Results for crystals of space group Cc: minimum direct gaps

We look at 10 crystals of space group Cc in this table. The minimum direct gaps were calculated with LDA, using GPAW 26.7.0. The geometry of each crystal was relaxed earlier, using PBE. The column for mean atomic mass needs no calculation. The formula gives it directly.

```
crystal   minimum direct gap (eV)  mean atomic mass (u)
SiO2                         5.38                 20.03
Si2GeN4                      3.31                 26.40
Si3Ge3N8                     3.30                 29.59
GeO2                         3.22                 34.88
Li2GeS3                      2.17                 30.45
TiWO5                        2.11                 44.53
HfSi2N4                      1.99                 41.53
Al2GaP3                      1.85                 36.10
BiSbSe3                      0.84                113.53
BiSbTe3                      0.42                142.71
```

The mean atomic mass and the minimum direct gap mostly move in opposite directions here. Where the mean atomic mass is higher, the minimum direct gap is usually smaller. The tendency does not always hold. For TiWO5 the mean atomic mass is 44.53 u, for Al2GaP3 it is 36.10 u. The minimum direct gap of TiWO5 is 2.11 eV, which is larger than the 1.85 eV of Al2GaP3. The 4 crystals that contain silicon have a mean minimum direct gap of 3.50 eV. For the others the mean is 1.77 eV.